Shear modulus, lattice parameter c and Debye temperature of crystals of space group Cc that contain tellurium

For each of 8 crystals of space group Cc that contain tellurium, shear modulus, lattice parameter c and Debye temperature are given. These were obtained with PBEsol, run in the unnamed code.

| crystal | shear modulus (GPa) | c (Å) | elastic Debye temperature (K) |
|---|---|---|---|
| MgAg2SnTe3S | 12.89 | 8.78 | 167.3 |
| In2TeS2 | 13.33 | 7.12 | 178.9 |
| Ag2HgSnTe3S | 13.50 | 8.81 | 155.1 |
| CdAg2SnTe3S | 13.65 | 8.80 | 163.5 |
| GaInTeS2 | 13.91 | 7.12 | 191.9 |
| AlGaTeS2 | 19.84 | 7.06 | 256.1 |
| ZnBeCdTe3 | 23.44 | 7.41 | 222.8 |
| GaCuTeS | 31.52 | 6.82 | 283.8 |

A tendency is seen: as the lattice parameter c rises, the Debye temperature mostly falls. Compare ZnBeCdTe3 (lattice parameter c 7.41 Å, Debye temperature 222.8 K) with In2TeS2 (lattice parameter c 7.12 Å, Debye temperature 178.9 K). ZnBeCdTe3 has the larger lattice parameter c, yet the higher Debye temperature. Averaged over the 3 crystals that contain tin, the lattice parameter c is 8.80 Å. Over the remaining crystals it is 7.11 Å. The largest lattice parameter c is found for Ag2HgSnTe3S (8.81 Å), the smallest for GaCuTeS (6.82 Å).